Using Elk 10.4.9 with PBE, we calculated the effective hole mass, effective electron mass and minimum direct gap of 12 crystals with the rock-salt structure. The table summarises these values. All structures had first been relaxed with PBEsol, and the calculations were then done on those structures. The mean atomic mass follows from the formula and does not depend on the calculations.

<table>
<tr><th>crystal</th><th>hole mass (mₑ)</th><th>mean atomic mass (u)</th><th>electron mass (mₑ)</th><th>minimum direct gap (eV)</th></tr>
<tr><td>PbTe</td><td>0.102</td><td>167</td><td>0.130</td><td>0.715</td></tr>
<tr><td>BaTe</td><td>0.386</td><td>132</td><td>0.364</td><td>1.901</td></tr>
<tr><td>SrTe</td><td>0.344</td><td>108</td><td>0.343</td><td>2.417</td></tr>
<tr><td>RbI</td><td>1.097</td><td>106</td><td>0.333</td><td>3.938</td></tr>
<tr><td>RbBr</td><td>1.399</td><td>83</td><td>0.372</td><td>4.374</td></tr>
<tr><td>SrS</td><td>0.522</td><td>60</td><td>0.410</td><td>2.895</td></tr>
<tr><td>NaBr</td><td>0.982</td><td>51</td><td>0.315</td><td>4.234</td></tr>
<tr><td>CaS</td><td>0.492</td><td>36</td><td>0.413</td><td>3.115</td></tr>
<tr><td>NaCl</td><td>1.289</td><td>29</td><td>0.397</td><td>5.194</td></tr>
<tr><td>MgS</td><td>0.499</td><td>28</td><td>0.350</td><td>3.824</td></tr>
<tr><td>LiCl</td><td>1.147</td><td>21</td><td>0.474</td><td>6.552</td></tr>
<tr><td>NaF</td><td>2.412</td><td>21</td><td>0.564</td><td>6.319</td></tr>
</table>

Crystals with a larger effective hole mass mostly have a larger minimum direct gap as well, although this is a tendency rather than a strict rule. Compare RbBr with LiCl. Although the effective hole mass of RbBr (1.399 mₑ) is larger than that of LiCl (1.147 mₑ), the minimum direct gap of RbBr (4.374 eV) is smaller than that of LiCl (6.552 eV). The largest effective hole mass in the table belongs to NaF (2.412 mₑ). The smallest effective hole mass belongs to PbTe (0.102 mₑ).